The following table covers 7 crystals that contain selenium. Their elastic constant C11, elastic constant C33 and Young's modulus are not measured values but results of HSE06+D3 calculations that I carried out with VASP.

```json
[
  {"crystal": "ZrSe2 (CdI2 type)", "C11 (GPa)": 113, "C33 (GPa)": 23.9, "Young's modulus (GPa)": 47},
  {"crystal": "Zr2Se3S (P-3m1)", "C11 (GPa)": 118, "C33 (GPa)": 23.2, "Young's modulus (GPa)": 47},
  {"crystal": "Zr2SeS3 (P-3m1)", "C11 (GPa)": 130, "C33 (GPa)": 23.0, "Young's modulus (GPa)": 49},
  {"crystal": "SeCO (R3m)", "C11 (GPa)": 7, "C33 (GPa)": 21.4, "Young's modulus (GPa)": 6},
  {"crystal": "Ga2TeSe (P3m1)", "C11 (GPa)": 86, "C33 (GPa)": 20.9, "Young's modulus (GPa)": 37},
  {"crystal": "ScSiSe3 (P-31m)", "C11 (GPa)": 101, "C33 (GPa)": 20.2, "Young's modulus (GPa)": 37},
  {"crystal": "Al2TeSe (P3m1)", "C11 (GPa)": 83, "C33 (GPa)": 18.0, "Young's modulus (GPa)": 33}
]
```

Where one crystal has a higher Young's modulus than another, its elastic constant C33 is in most cases higher too. Compared with SeCO, ScSiSe3 has a higher Young's modulus, 37 GPa against 6 GPa. Its elastic constant C33, however, is lower: 20.2 GPa for ScSiSe3 and 21.4 GPa for SeCO. Among these crystals, the elastic constant C33 reaches its maximum of 23.9 GPa for ZrSe2 and its minimum of 18.0 GPa for Al2TeSe.